Using Quantum ESPRESSO and PBEsol, we calculated the density of states near the Fermi level and maximum shift of a host atom for 12 point defects in crystals that contain nitrogen, and the table shows the results.

```
crystal      crystal structure                                      defect  DOS within 0.4 eV of the Fermi level (states/eV per atom)  max. shift of a host atom (Å)
HfTi2N3                  P-3m1         Ti-on-Hf antisite, cell of 24 atoms                                                        0.4                          0.040
Hf3InN4                  Pm-3m         Hf-on-In antisite, cell of 32 atoms                                                        0.3                          0.050
Zr2HfCN2                  P3m1                 C vacancy, cell of 23 atoms                                                        0.3                          0.061
ScN                  rock salt                 N vacancy, cell of 31 atoms                                                        0.1                          0.073
Zr2Hf2CN2                  R3m  Hf vacancy (6-fold site), cell of 27 atoms                                                        0.5                          0.108
Hf3TiC2N2                  R3m  Hf vacancy (site 1 of 3), cell of 31 atoms                                                        0.2                          0.108
HfTiCN                     R3m            H interstitial, cell of 29 atoms                                                        0.3                          0.124
Ga2PN                     P3m1          Ga-on-P antisite, cell of 36 atoms                                                        0.1                          0.157
WN                   NiAs type                 W vacancy, cell of 35 atoms                                                        0.4                          0.178
WMo3N4                   P-6m2                 W vacancy, cell of 31 atoms                                                        0.4                          0.180
GaInAsN                    R3m                In vacancy, cell of 27 atoms                                                        0.2                          0.613
Zn3Al2Ge3N8               Cmm2  Ge vacancy (site 2 of 2), cell of 31 atoms                                                        0.1                          0.994
```

In this set, the density of states near the Fermi level does not follow the maximum shift of a host atom in any obvious way. The Ge vacancy in Zn3Al2Ge3N8 has the largest maximum shift of a host atom in the table, at 0.994 Å, and the Ti-on-Hf antisite in HfTi2N3 the smallest, at 0.040 Å. The 6 crystals that contain hafnium have a mean maximum shift of a host atom of 0.082 Å, compared with 0.366 Å for the rest.